The following table collects calculated values of the mean nearest-neighbour distance and density of states near the Fermi level for 9 crystals of space group P-3m1. Each value was obtained with PW91, as implemented in VASP.

| crystal | mean nearest-neighbour distance (Å) | DOS within 0.2 eV of the Fermi level (states/eV per atom) |
|---|---|---|
| Al3Ni2 | 2.4460 | 0.27 |
| Si2Sn | 2.4817 | 0.28 |
| AlCo2Si2 | 2.2915 | 0.30 |
| AlPd2Si2 | 2.4827 | 0.42 |
| NbAl2Ru3 | 2.6258 | 0.46 |
| TiAl2Ru3 | 2.6040 | 0.62 |
| TiAl | 2.7934 | 0.77 |
| TiAg | 2.8396 | 0.90 |
| CoRh | 2.5422 | 1.42 |

- The density of states near the Fermi level ranges from 0.27 states/eV per atom for Al3Ni2 to 1.42 states/eV per atom for CoRh.
- In general, the mean nearest-neighbour distance rises with the density of states near the Fermi level, though not in every case.
- The tendency does not hold for CoRh and NbAl2Ru3. Of the two, CoRh has the higher density of states near the Fermi level, at 1.42 states/eV per atom compared with 0.46 states/eV per atom. Its mean nearest-neighbour distance, however, is smaller: 2.5422 Å compared with 2.6258 Å.
- The mean density of states near the Fermi level is 0.33 states/eV per atom for the 3 crystals that contain silicon. It is 0.74 states/eV per atom for all other crystals in the table.